SIESTA calculations with LDA gave the elastic constant C11, formation energy and Young's modulus of the 11 crystals that contain gallium set out in the table.

| crystal | structure | C11 (GPa) | formation energy (eV/atom) | Young's modulus (GPa) |
|---|---|---|---|---|
| GaInSb2 | P4/mmm | 89.5 | 0.04 | 48.95 |
| GaInBiAs | R3m | 88.1 | -0.09 | 62.19 |
| ZnGaAu | half-Heusler | 117.2 | -0.12 | 30.79 |
| Ga2SbAs | P-4m2 | 115.7 | -0.20 | 91.05 |
| GaBP2 | P-4m2 | 244.0 | -0.23 | 211.23 |
| LiGa2Au | Heusler | 87.8 | -0.34 | 40.65 |
| Ga3As2P | I-4m2 | 150.5 | -0.35 | 119.78 |
| Ga3InSe4 | P3m1 | 91.9 | -0.54 | 54.01 |
| AlGaSe3 | R32 | 133.7 | -0.68 | 89.29 |
| GaInS2 | P6_3mc | 96.1 | -0.73 | 57.03 |
| YGaN2 | P-4m2 | 229.2 | -1.29 | 84.46 |

Elastic constant C11 runs from 87.8 GPa for LiGa2Au up to 244.0 GPa for GaBP2. Taken across the table, the crystals with the higher elastic constant C11 mostly show the higher Young's modulus too. ZnGaAu goes against this: its elastic constant C11 is higher than that of GaInBiAs (117.2 GPa against 88.1 GPa), yet its Young's modulus is lower (30.79 GPa against 62.19 GPa).